Calculations with PBE, carried out in Quantum ESPRESSO, provide the c-axis product of resistivity and mean free path, density and lattice parameter a of the 6 crystals of space group P-3m1 listed in the table below.

<table>
<tr><th>crystal</th><th>c-axis product of resistivity and mean free path (×10⁻¹⁶ Ω m²)</th><th>density (g/cm³)</th><th>a (Å)</th></tr>
<tr><td>Al3RhRu2</td><td>9.63</td><td>7.91</td><td>4.24</td></tr>
<tr><td>Al3NiRu2</td><td>17.75</td><td>7.25</td><td>4.20</td></tr>
<tr><td>Al3Co2Rh</td><td>17.63</td><td>6.79</td><td>4.11</td></tr>
<tr><td>Al3Ru</td><td>6.86</td><td>4.89</td><td>2.90</td></tr>
<tr><td>Al3Co</td><td>9.40</td><td>4.05</td><td>2.83</td></tr>
<tr><td>Al3Cu</td><td>6.88</td><td>3.97</td><td>2.81</td></tr>
</table>

Among these crystals, the c-axis product of resistivity and mean free path is largest for Al3NiRu2 (17.75 ×10⁻¹⁶ Ω m²) and smallest for Al3Ru (6.86 ×10⁻¹⁶ Ω m²). In most cases, a larger c-axis product of resistivity and mean free path is accompanied by a larger lattice parameter a. The tendency does not hold for Al3NiRu2 and Al3RhRu2. The c-axis product of resistivity and mean free path is 17.75 ×10⁻¹⁶ Ω m² for Al3NiRu2 and 9.63 ×10⁻¹⁶ Ω m² for Al3RhRu2, but the lattice parameter a of Al3NiRu2, 4.20 Å, is smaller than the 4.24 Å of Al3RhRu2.

It is generally observed that PBE slightly overestimates volumes relative to measurement, which leads to densities that are slightly too low.